For 18 point defects in crystals that contain germanium I ran r2SCAN calculations in VASP to get the maximum gap near the Fermi level and maximum shift of a host atom. The values are in the table.

```
crystal     crystal structure                                               defect  max. gap near the Fermi level (eV)  max. shift of a host atom (Å)
Si5Ge3                   Amm2                    Ge interstitial, cell of 33 atoms                               0.643                          0.139
Si10GeSn                   Cm                    Ge interstitial, cell of 37 atoms                               0.543                          0.147
HfGe2SnO8                Cmm2                     H interstitial, cell of 25 atoms                               2.670                          0.307
SiGe2SnO8                  P2           Ge vacancy (site 2 of 2), cell of 23 atoms                               1.824                          0.230
Hf2GeSnO8                Pmmm           Hf vacancy (site 2 of 3), cell of 23 atoms                               2.139                          0.194
GeO2                 P4_2/mnm                     H interstitial, cell of 25 atoms                               2.497                          0.229
Si5GeN8                    Pm                    Ar interstitial, cell of 29 atoms                               4.559                          0.244
Si3GeO8                  Cmmm            O vacancy (site 3 of 3), cell of 23 atoms                               3.386                          0.079
Si3Ge5                  P-43m                    Si interstitial, cell of 33 atoms                               0.527                          0.094
SiGe              zinc blende                    Ge interstitial, cell of 33 atoms                               0.416                          1.411
Ba2ZnGe2O7            P-42_1m                    Ge interstitial, cell of 25 atoms                               2.492                          1.454
Ge2TeSe                  P3m1           Ge vacancy (site 6 of 6), cell of 35 atoms                               0.629                          0.190
GeSnTeSe                  R3m                         Se vacancy, cell of 27 atoms                               0.353                          0.179
Ge                   P6_3/mmc                    Li interstitial, cell of 33 atoms                               0.227                          0.062
SiGe4                    C2/m           Ge vacancy (site 4 of 4), cell of 29 atoms                               0.225                          0.321
GeSn2Te2Se               P3m1                    Se interstitial, cell of 25 atoms                               0.291                          0.903
Ge4Te3S                    Pm  Ge vacancy (next to 1 S and 5 Te), cell of 31 atoms                               0.306                          0.269
Cd4SiGeO8                P2/m                    Ge interstitial, cell of 29 atoms                               1.345                          0.567
```

The Ar interstitial in Si5GeN8 has the largest maximum gap near the Fermi level in the table (4.559 eV), and the Ge vacancy in SiGe4 has the smallest maximum gap near the Fermi level (0.225 eV). Sorting by the maximum gap near the Fermi level does not bring the maximum shift of a host atom into any recognisable order. For the H interstitial in GeO2 and the Ge interstitial in Ba2ZnGe2O7 the maximum gap near the Fermi level is almost the same (2.497 eV, 2.492 eV). The maximum shift of a host atom is not: 0.229 Å for the H interstitial in GeO2, 1.454 Å for the Ge interstitial in Ba2ZnGe2O7. I split the table: the 7 crystals that contain oxygen average 2.336 eV in maximum gap near the Fermi level, the remaining ones 0.793 eV.